For 15 crystals of space group C2/m, the table gives the minimum optical phonon frequency and electronic permittivity as calculated with r2SCAN. The calculations were run in the unnamed plane-wave code.

```
crystal    min. optical phonon at Γ (cm⁻¹)  electronic relative permittivity
MgP2O6                              -311.6                              2.66
InAlN2                              -160.4                              6.59
MgNb2O6                              -91.2                              4.12
Sr4SnPbO8                            -54.2                              3.93
Sr4TiSnO8                             49.6                              4.01
Sr4GeSnO8                             70.4                              3.69
ThCN                                  92.8                              6.55
ZrO2                                  98.8                              4.01
Sc2O3                                104.3                              4.28
ThZr2O6                              104.7                              4.17
NbGaO4                               110.8                              4.21
Na3Y2ScO6                            120.2                              3.42
Mg2ZnC3N6                            134.8                              3.60
Sc4AlInN6                            135.3                              8.14
Al2O3                                200.4                              2.97
```

For these crystals, the minimum optical phonon frequency does not follow the electronic permittivity in any clear way. Although InAlN2 and ThCN are close in electronic permittivity (6.59 and 6.55), their minimum optical phonon frequency is clearly not the same, at -160.4 cm⁻¹ for InAlN2 and 92.8 cm⁻¹ for ThCN. In the phonon table, a negative frequency stands for an imaginary one. An imaginary frequency means that the structure is not stable in this form.